Calculations with PBEsol in Quantum ESPRESSO supplied the minimum optical phonon frequency and maximum zone-centre phonon frequency without LO shift shown here for 9 crystals that contain antimony. Only the formula is needed for the mean atomic mass, so it is not a result of the calculations.

<table>
<tr><th>crystal</th><th>min. optical phonon at Γ (cm⁻¹)</th><th>mean atomic mass (u)</th><th>max. phonon at Γ, no LO shift (cm⁻¹)</th></tr>
<tr><td>Al3InSb4 (P-43m)</td><td>47</td><td>85.4</td><td>320.1</td></tr>
<tr><td>Sb4C3 (R-3m)</td><td>-341</td><td>74.7</td><td>552.0</td></tr>
<tr><td>Al4Sb3As (P3m1)</td><td>40</td><td>68.5</td><td>351.4</td></tr>
<tr><td>NiReSb (half-Heusler)</td><td>127</td><td>122.2</td><td>212.7</td></tr>
<tr><td>GaBSbP3 (P3m1)</td><td>40</td><td>49.2</td><td>655.3</td></tr>
<tr><td>ZrCoSb (half-Heusler)</td><td>209</td><td>90.6</td><td>240.0</td></tr>
<tr><td>Li3SbTe3S (R3m)</td><td>28</td><td>69.7</td><td>397.8</td></tr>
<tr><td>K2SrSb2O7 (I4/mmm)</td><td>94</td><td>43.4</td><td>727.6</td></tr>
<tr><td>Al3SbAsP (Cm)</td><td>74</td><td>51.4</td><td>412.6</td></tr>
</table>

K2SrSb2O7 has the highest maximum zone-centre phonon frequency without LO shift in the table, at 727.6 cm⁻¹, and NiReSb the lowest, at 212.7 cm⁻¹. Sorting by maximum zone-centre phonon frequency without LO shift shows a tendency: the higher the maximum zone-centre phonon frequency without LO shift, the lower the mean atomic mass, with some departures. For Sb4C3 (maximum zone-centre phonon frequency without LO shift 552.0 cm⁻¹, mean atomic mass 74.7 u) and Al4Sb3As (maximum zone-centre phonon frequency without LO shift 351.4 cm⁻¹, mean atomic mass 68.5 u), the tendency fails: the higher maximum zone-centre phonon frequency without LO shift belongs to Sb4C3, yet its mean atomic mass is higher. Negative entries in the phonon table denote imaginary frequencies, which indicate that the structure is not stable in this form. Calculations of this kind do not show whether all of these crystals can be made. Some exist only on paper.